Calculations with PBEsol in PySCF 2.15.1 were carried out for 12 films with (001) faces. The table gives the resulting surface energy and work function.

```
crystal,crystal structure,film,surface energy (J/m²),work function (eV)
Al2Cu(001),P2/m,13.2 Å,1.1,4.39
GdP(001),rock salt,14.1 Å,0.9,4.05
Ir(001),fcc,11.5 Å,5.0,2.11
Ta(001),bcc,11.5 Å,2.9,3.96
EuS(001),rock salt,8.6 Å,0.5,2.87
Ru2SiGe(001),P2_1,4.8 Å,2.3,4.80
NbS2(001),I4_1/amd,11.9 Å,0.6,5.28
Pd(001),fcc,11.6 Å,2.0,5.11
Ru(001),fcc,15.1 Å,3.7,5.11
W2MoSi6(001),C222,13.2 Å,2.3,4.51
Al12Mo(001),Im-3,3.8 Å,1.4,4.26
WMo2Si6(001),C222,6.6 Å,2.3,4.30
```

NbS2(001) shows the largest work function, 5.28 eV, whereas Ir(001) shows the smallest, 2.11 eV. The surface energy and the work function do not appear to be related in any clear way here.